Overview of densities of states at the Fermi level for crystals that contain niobium

This page gives calculated densities of states at the Fermi level for 7 crystals that contain niobium. The calculations were done in GPAW at the PBE level. Keep in mind that the mean atomic mass is worked out from the formula alone.

| crystal | DOS at the Fermi level (states/eV per atom) | mean atomic mass (u) |
|---|---|---|
| ZrNbCu2 (Pmma) | 1.19 | 77.81 |
| Nb2S5 (P2/m) | 0.76 | 49.44 |
| NbVSi2 (Cmmm) | 0.66 | 50.00 |
| Nb2Si2Ge3C (Fmm2) | 0.64 | 58.99 |
| Ti3NbSi2Ge2 (Pm) | 0.63 | 54.74 |
| NbGe2 (I4/mmm) | 0.31 | 79.39 |
| BaCaTiNbO6 (P4mm) | 0.22 | 41.42 |

Of all crystals in the table, ZrNbCu2 has the highest density of states at the Fermi level (1.19 states/eV per atom) and BaCaTiNbO6 the lowest density of states at the Fermi level (0.22 states/eV per atom). We see no clear connection between the density of states at the Fermi level and the mean atomic mass here.

Not every crystal in this list is necessarily one that can be made, since calculations of this kind don't show that, and some exist only on paper.